We calculated the shear modulus and elastic constant C11 of 11 crystals of four elements with PBE, using VASP, and collect the results here. The column with the mean atomic mass needs no calculation, since it follows from the formula.

```
crystal,structure,shear modulus (GPa),C11 (GPa),mean atomic mass (u)
TiMoCS,P-6m2,86.2,308.57,47
TiTaAl5Co,P4/mmm,78.9,198.18,53
Sr2TiSnO6,Fm-3m,92.4,286.55,44
Sr2ScNbO6,P4/mmm,84.7,308.80,41
Mg3Zn2CdSe6,P3m1,18.2,76.81,66
NaLi6BiO6,R-3m,26.3,122.26,26
Ti3Pt3SiGe2,I-4m2,62.2,251.98,100
K2Ca2BiAs,P4mm,9.6,38.91,74
Ga2In3Sb4As,R3m,19.7,68.12,105
InBAsN,P3m1,62.3,205.77,54
Al4SbAs2P,R3m,37.6,120.20,51
```

There is a tendency for the elastic constant C11 and the shear modulus to rise together, so a higher elastic constant C11 usually comes with a higher shear modulus. The trend does not hold for Sr2ScNbO6 and Sr2TiSnO6. With 308.80 GPa against 286.55 GPa, Sr2ScNbO6 has the higher elastic constant C11, and still its shear modulus, at 84.7 GPa, is lower than that of Sr2TiSnO6, at 92.4 GPa. The elastic constant C11 spans from 38.91 GPa for K2Ca2BiAs to 308.80 GPa for Sr2ScNbO6. The 4 crystals that contain titanium have a mean elastic constant C11 of 261.32 GPa, and the others one of 134.41 GPa.